**Calculated effective electron mass, effective hole mass and band gap for crystals that contain magnesium**

This table collects calculated values for 15 crystals that contain magnesium. The properties shown are effective electron mass, effective hole mass and band gap, and every value comes from PBE calculations in VASP.

| crystal | structure | electron mass (mₑ) | hole mass (mₑ) | band gap (eV) |
|---|---|---|---|---|
| Li2MgC2O6 | R-3 | 1.58 | 4.697 | 4.6 |
| MgSc4ZnO8 | F-43m | 0.55 | 1.091 | 3.5 |
| MgCdB4C4 | P2/m | 0.53 | 0.902 | 0.5 |
| MgHfZn3O6 | R3m | 0.33 | 2.415 | 1.7 |
| Mg2Sn3O8 | P6_3mc | 0.28 | 3.154 | 2.0 |
| Mg2SiSnN4 | I-4 | 0.25 | 1.091 | 2.0 |
| MgCdSn2O6 | R3 | 0.22 | 2.342 | 1.6 |
| MgZn5O6 | R3 | 0.19 | 0.593 | 1.1 |
| Mg4HgTe5 | Imm2 | 0.16 | 0.535 | 1.3 |
| MgZnSe2 | Pmc2_1 | 0.15 | 0.391 | 1.8 |
| MgZn2Hg2S5 | Imm2 | 0.13 | 0.308 | 1.0 |
| MgZn3Ge2Sn2N8 | P1 | 0.12 | 0.402 | 1.0 |
| Mg2Cd2TeSe3 | P3m1 | 0.12 | 0.419 | 0.9 |
| MgGeAsP | I2_12_12_1 | 0.11 | 0.199 | 1.0 |
| Mg2CdHgTe3S | Pmm2 | 0.11 | 0.241 | 0.7 |

There is a tendency in the table: where the effective hole mass is larger, the effective electron mass is usually larger as well. It is a tendency, not a strict law, so some crystals may not follow it. Mg2Sn3O8 does not follow this pattern. Its effective hole mass of 3.154 mₑ is larger than the 1.091 mₑ of MgSc4ZnO8, yet its effective electron mass, 0.28 mₑ, is smaller than that of MgSc4ZnO8 (0.55 mₑ). Let us look at one more case that does not follow the pattern. For MgCdSn2O6 the effective hole mass is 2.342 mₑ and for MgCdB4C4 it is 0.902 mₑ, so MgCdSn2O6 has the larger effective hole mass. Even so, its effective electron mass of 0.22 mₑ is smaller than the value of 0.53 mₑ for MgCdB4C4. On average, the effective electron mass is 0.53 mₑ for the 6 crystals that contain oxygen and 0.19 mₑ for all the others.